Calculated volume per atom and band gap of crystals of two elements

The table below lists the volume per atom and band gap of 9 crystals of two elements, which I calculated with r2SCAN in ABINIT. The mean atomic mass in the table is not a result of the calculations. It follows directly from the formula.

| crystal | volume per atom (Å³) | mean atomic mass (u) | band gap (eV) |
|---|---|---|---|
| K2S (antifluorite) | 34.0 | 36.8 | 2.75 |
| MgSe (wurtzite) | 26.3 | 51.6 | 3.36 |
| Li2S (antifluorite) | 15.3 | 15.3 | 4.18 |
| KCl (rock salt) | 31.2 | 37.3 | 5.83 |
| Be2C (antifluorite) | 6.8 | 10.0 | 1.60 |
| TiO2 (P4_2/mnm) | 10.4 | 26.6 | 2.20 |
| HgF2 (fluorite) | 14.2 | 79.5 | 1.46 |
| CsAu (CsCl type) | 38.6 | 164.9 | 1.28 |
| KI (rock salt) | 44.1 | 83.0 | 4.61 |

As a rough rule, the higher the mean atomic mass, the larger the volume per atom, with some exceptions. I would point to HgF2 and K2S as a case that goes against this. Although HgF2 has the higher mean atomic mass (79.5 u, compared with 36.8 u), its volume per atom (14.2 Å³) is smaller than that of K2S (34.0 Å³).